For 6 point defects in crystals that contain cadmium, the table gives the gap between filled and empty levels and maximum atomic spin moment as HSE06@PBE calculations in GPAW 26.7.0 yield them. The structures we use had previously been relaxed with a different method, PBE.

| crystal | crystal structure | defect | gap between filled and empty levels (eV) | max. spin moment of an atom (μB) |
|---|---|---|---|---|
| Al2CdTe4 | I-4 | Te-on-Al antisite (site 1 of 2), cell of 35 atoms | 0.6 | 0.16 |
| MgZnCdO3 | P3m1 | Zn vacancy, cell of 23 atoms | 0.2 | 0.24 |
| ZnCdW2O8 | P2 | 12.5% N | 2.2 | 0.27 |
| CdSnO3 | R-3 | Sn vacancy, cell of 29 atoms | 0.3 | 0.47 |
| CaCdF4 | Pmmn | Ag-doped, cell of 24 atoms | 2.4 | 0.57 |
| CsCdF3 | R-3m | 25% Au, +3% biaxial strain in the (111) plane | 2.4 | 0.60 |

As a rule, the crystals with the larger gap between filled and empty levels also show the larger maximum atomic spin moment. One exception involves the Te-on-Al antisite in Al2CdTe4 and the Zn vacancy in MgZnCdO3. Although the Te-on-Al antisite in Al2CdTe4 has the larger gap between filled and empty levels, with 0.6 eV against 0.2 eV, its maximum atomic spin moment of 0.16 μB is smaller than that of the Zn vacancy in MgZnCdO3, 0.24 μB.